Data set on cobalt-doped crystals, with maximum atomic spin moment, gap between filled and empty levels and distance to the site's neighbours

PBEsol calculations in the unnamed code gave the maximum atomic spin moment, gap between filled and empty levels and distance to the site's neighbours listed here for 10 cobalt-doped crystals.

```
crystal    crystal structure                      defect  max. spin moment of an atom (μB)  gap between filled and empty levels (eV)  mean distance to neighbours (Å)
Cu3PSe4               Pmn2_1  Co-doped, cell of 32 atoms                              1.48                                      0.00                           2.2852
NaF                rock salt  Co-doped, cell of 32 atoms                              1.87                                      0.00                           2.2539
Cu2ZnSnS4                I-4  Co-doped, cell of 32 atoms                              1.93                                      0.06                           2.2236
BiFeO3                   R3c  Co-doped, cell of 30 atoms                              3.38                                      0.00                           2.0186
AlN              zinc blende  Co-doped, cell of 54 atoms                              2.53                                      0.00                           1.9331
SiN2                    Pa-3  Co-doped, cell of 48 atoms                              0.64                                      0.19                           1.9138
LiAlO2              P4_12_12  Co-doped, cell of 32 atoms                              2.64                                      0.10                           1.8525
Si2N2O                Cmc2_1  Co-doped, cell of 40 atoms                              2.79                                      0.26                           1.8321
Bi2SeO2               I4/mmm  Co-doped, cell of 25 atoms                              1.44                                      0.20                           1.8254
KAgO                  I4/mmm  Co-doped, cell of 36 atoms                              1.60                                      0.47                           1.7506
```

The distance to the site's neighbours ranged from 1.7506 Å for Co-doped KAgO to 2.2852 Å for Co-doped Cu3PSe4. A tendency showed between gap between filled and empty levels and distance to the site's neighbours: as one rose, the other mostly fell. Co-doped Cu2ZnSnS4 and Co-doped AlN did not fit the tendency. Co-doped Cu2ZnSnS4 had the larger gap between filled and empty levels, 0.06 eV against 0.00 eV, and still the larger distance to the site's neighbours, 2.2236 Å against 1.9331 Å. Of the crystals listed, 5 contain oxygen. Their mean distance to the site's neighbours was 1.8558 Å, that of the others 2.1219 Å.